**Table of electron affinity, mean nearest-neighbour distance and minimum direct gap for sheets that contain oxygen**

Each row is one of 8 sheets that contain oxygen. The columns hold the electron affinity, mean nearest-neighbour distance and minimum direct gap. We calculated them in VASP with PBE+D3(BJ).

```
crystal                     form  electron affinity (eV)  mean nearest-neighbour distance (Å)  minimum direct gap (eV)
V2MoSiO10               2 layers                   6.457                                1.676                      1.8
ZrMo2O8                 3 layers                   5.670                                1.791                      3.2
CdI2O6              single layer                   2.946                                1.895                      3.5
NiPtO4              single layer                   6.793                                1.928                      0.5
SnO2       turned 180°, O over O                   5.912                                2.118                      2.8
Li4I2O                  2 layers                   1.446                                2.185                      4.6
CdBiClO2                2 layers                   4.033                                2.243                      3.1
SnO                     5 layers                   4.008                                2.244                      1.8
```

The electron affinity spans a range from 1.446 eV for Li4I2O to 6.793 eV for NiPtO4. Compare the electron affinity with the minimum direct gap. On the whole, a larger electron affinity comes with a smaller minimum direct gap. ZrMo2O8 and SnO break the pattern. ZrMo2O8 has the larger electron affinity, at 5.670 eV against 4.008 eV. Its minimum direct gap, 3.2 eV, is larger than the 1.8 eV of SnO.